# Computed values of mean nearest-neighbour distance and density for crystals that contain tantalum

Listed in the table are the mean nearest-neighbour distance and density of 16 crystals that contain tantalum, computed with PBE using the SIESTA code. Unlike the other columns, the mean atomic mass needs no calculation of this kind, since it is fixed by the formula.

| crystal | mean atomic mass (u) | mean nearest-neighbour distance (Å) | density (g/cm³) |
|---|---|---|---|
| TaAlGe2O6 (Fm-3m) | 45 | 2.07 | 6.4 |
| TaWSi4 (F222) | 80 | 2.54 | 9.2 |
| Sr2TaAlO6 (C2/m) | 48 | 2.11 | 6.5 |
| TaGe (zinc blende) | 127 | 2.53 | 8.4 |
| TaNbW12 (Cmmm) | 177 | 2.76 | 17.9 |
| HfTaRe (Imma) | 182 | 2.83 | 16.1 |
| Ti3TaSi3Ge (Pm) | 60 | 2.52 | 6.5 |
| TaNbW2C3 (R3m) | 97 | 2.17 | 13.5 |
| BaSr2Ta3O9 (P4/mmm) | 67 | 2.20 | 8.2 |
| TaVN2 (Amm2) | 65 | 2.13 | 10.9 |
| TaMoN (P4/nmm) | 97 | 2.20 | 12.8 |
| TaNbN2 (P-3m1) | 75 | 2.22 | 11.6 |
| TaO2F (P4_2/mmc) | 58 | 1.96 | 6.3 |
| Ta2Nb3N5 (P-6m2) | 71 | 2.24 | 10.7 |
| KLiTa2O6 (R3) | 50 | 2.03 | 6.6 |
| TaNbSi2Ge2 (Cm) | 79 | 2.71 | 8.4 |

At one end of the range is HfTaRe, whose mean nearest-neighbour distance is largest in the table at 2.83 Å, and at the other end is TaO2F, whose mean nearest-neighbour distance is smallest, at 1.96 Å. A larger mean nearest-neighbour distance and a higher mean atomic mass tend to go together in these crystals, even if not every crystal fits the pattern. Ti3TaSi3Ge and TaNbW2C3 are an example that does not fit. Although the mean nearest-neighbour distance of Ti3TaSi3Ge is larger (2.52 Å, versus 2.17 Å for TaNbW2C3), its mean atomic mass is lower (60 u, versus 97 u). The mean nearest-neighbour distance of TaGe, 2.53 Å, is close to the 2.52 Å of Ti3TaSi3Ge, but the two crystals are clearly apart in mean atomic mass, with 127 u and 60 u.